**Calculated lattice parameter a, density and band gap of crystals of space group I4_1/a**

In the table that follows, 6 crystals of space group I4_1/a are listed together with their lattice parameter a, density and band gap. These values were not measured but calculated, with r2SCAN+D3(BJ)-ATM in the unnamed plane-wave code.

```
crystal   a (Å)  density (g/cm³)  band gap (eV)
ScVO4    4.8418              4.3          2.769
BiVO4    5.1112              7.1          2.394
GeSnS4   5.1196              3.6          1.412
ThGeO4   5.1445              8.0          4.913
Li4AsH   5.3192              2.0          1.330
LaNbO4   5.3958              5.8          4.671
```

The largest band gap in the table was that of ThGeO4, 4.913 eV, and the smallest was that of Li4AsH, 1.330 eV. In most cases, a crystal with a higher density than another also had a larger band gap. This did not hold for BiVO4 and ScVO4. The density of BiVO4 was higher (7.1 g/cm³ against 4.3 g/cm³), while its band gap was smaller (2.394 eV against 2.769 eV).